## Mean nearest-neighbour distance, band gap and density of states near the Fermi level for a set of films that contain magnesium

The table below lists the mean nearest-neighbour distance, band gap and density of states near the Fermi level of 9 films that contain magnesium, calculated with PBE in VASP.

| crystal | crystal structure | film | mean nearest-neighbour distance (Å) | band gap (eV) | DOS within 0.2 eV of the Fermi level (states/eV per atom) |
|---|---|---|---|---|---|
| BaMg2N2(110) | P2/m | 10.7 Å | 2.180 | 0.0 | 0.094 |
| Mg4ZnPd(100) | C2/m | 15.2 Å | 2.768 | 0.0 | 0.313 |
| MgAlAg2(110) | Heusler | 6.9 Å | 2.798 | 0.0 | 0.356 |
| Mg3Cd(10-11) | P6_3/mmc | 14.9 Å | 3.078 | 0.0 | 0.378 |
| Mg2Cd(001) | Cmcm | 12.6 Å | 3.078 | 0.0 | 0.432 |
| LiMg2Ag(110) | Heusler | 9.4 Å | 2.841 | 0.0 | 0.438 |
| LaMgAlAu(110) | F-43m | 12.7 Å | 2.975 | 0.0 | 0.582 |
| BaSrMg2(010) | Cm | 8.1 Å | 3.291 | 0.0 | 0.983 |
| Ca6MgAu(100) | C2/m | 11.8 Å | 3.000 | 0.0 | 1.031 |

BaSrMg2(010) has the largest mean nearest-neighbour distance in the table, 3.291 Å, and BaMg2N2(110) the smallest, 2.180 Å. As a rule, a higher density of states near the Fermi level goes with a larger mean nearest-neighbour distance in this table, with some exceptions. Compare LaMgAlAu(110) and Mg3Cd(10-11): the density of states near the Fermi level is higher for LaMgAlAu(110) (0.582 states/eV per atom, against 0.378 states/eV per atom), but the mean nearest-neighbour distance is smaller (2.975 Å, against 3.078 Å).